For 9 crystals with the bcc structure I calculated the lattice parameter a, elastic constant C44, elastic constant C11 and density with PET-MAD-S 1.6, using UPET 0.3.1. The results are in the table.

<table>
<tr><th>crystal</th><th>a (Å)</th><th>C44 (GPa)</th><th>C11 (GPa)</th><th>density (g/cm³)</th></tr>
<tr><td>K</td><td>5.32</td><td>3.1</td><td>4</td><td>0.9</td></tr>
<tr><td>Na</td><td>4.22</td><td>6.0</td><td>11</td><td>1.0</td></tr>
<tr><td>Sr</td><td>4.81</td><td>12.4</td><td>16</td><td>2.6</td></tr>
<tr><td>In</td><td>3.75</td><td>3.8</td><td>28</td><td>7.2</td></tr>
<tr><td>Cr</td><td>2.84</td><td>96.1</td><td>393</td><td>7.5</td></tr>
<tr><td>Mo</td><td>3.16</td><td>102.4</td><td>309</td><td>10.1</td></tr>
<tr><td>Tl</td><td>3.94</td><td>5.0</td><td>29</td><td>11.1</td></tr>
<tr><td>Pd</td><td>3.11</td><td>102.2</td><td>158</td><td>11.7</td></tr>
<tr><td>W</td><td>3.17</td><td>121.5</td><td>410</td><td>19.2</td></tr>
</table>

Of all the crystals in the table, W came out with the highest density, 19.2 g/cm³, while K came out with the lowest density, 0.9 g/cm³. Crystals with a higher density mostly had a higher elastic constant C11 as well. Tl and Cr did not fit this. The density of Tl was higher (11.1 g/cm³ against 7.5 g/cm³), but its elastic constant C11 was lower, 29 GPa against 393 GPa.